Ionisation energy, band gap and electron affinity in a set of films that contain oxygen

The ionisation energy, band gap and electron affinity shown for the following 16 films that contain oxygen were obtained by calculation, with revTPSS as the method and VASP as the code. The structures used here come from an earlier relaxation with PBE.

| crystal | crystal structure | film | ionisation energy (eV) | band gap (eV) | electron affinity (eV) |
|---|---|---|---|---|---|
| ZrTiO4(001) | P2_1 | 10.3 Å | 4.222 | 2.760 | 1.462 |
| BaSrZrHfO6(100) | I-4 | 11.7 Å | 5.761 | 3.739 | 2.022 |
| YIn3O6(0001) | – | 10 Å, Y at the surface | 3.632 | 1.905 | 1.728 |
| Ta2O5(010) | Pmmn | 19.7 Å | 5.615 | 1.116 | 4.499 |
| HfGeO4(100) | Cmmm | 9.8 Å | 7.703 | 0.681 | 7.022 |
| LiAlO2(001) | P4_12_12 | 9.4 Å | 6.316 | 3.933 | 2.382 |
| Y2Al2SeO5(11-20) | – | 11 Å, Se at the surface | 7.106 | 2.792 | 4.314 |
| Ga2O3(0001) | R-3c | 4.5 Å | 6.174 | 2.394 | 3.779 |
| Ba2SO(11-20) | P3m1 | 9.2 Å | 3.876 | 2.407 | 1.469 |
| Rh2O3(0001) | R-3c | 9.4 Å | 4.943 | 0.589 | 4.353 |
| Si5Se2O8(0001) | – | 9 Å, Se at the surface | 6.564 | 2.638 | 3.926 |
| ZrO2(100) | P4_2/nmc | 9.1 Å | 5.034 | 3.008 | 2.026 |
| YTaO4(010) | C2/c | 5.5 Å | 7.077 | 4.275 | 2.802 |
| CdMoSnO6(11-20) | P312 | 8.0 Å | 7.264 | 1.726 | 5.538 |
| MgCO3(110) | Pnma | 9.4 Å | 6.598 | 4.130 | 2.467 |
| TiGe2O6(001) | C2 | 5.9 Å | 7.851 | 3.008 | 4.843 |

The largest electron affinity in the table belongs to HfGeO4(100), at 7.022 eV, and the smallest to ZrTiO4(001), at 1.462 eV. As a rule, the electron affinity is larger where the ionisation energy is higher, though the trend is not strict. The trend does not hold for LiAlO2(001) and Rh2O3(0001). Although LiAlO2(001) has a higher ionisation energy (6.316 eV versus 4.943 eV), its electron affinity is smaller, at 2.382 eV compared with 4.353 eV. The crystals Rh2O3(0001) and ZrO2(100) have nearly the same ionisation energy (4.943 eV and 5.034 eV), but clearly different values of the electron affinity: 4.353 eV and 2.026 eV. Taking only the 3 crystals that contain zirconium, the electron affinity averages 1.837 eV. The remaining crystals average 3.779 eV.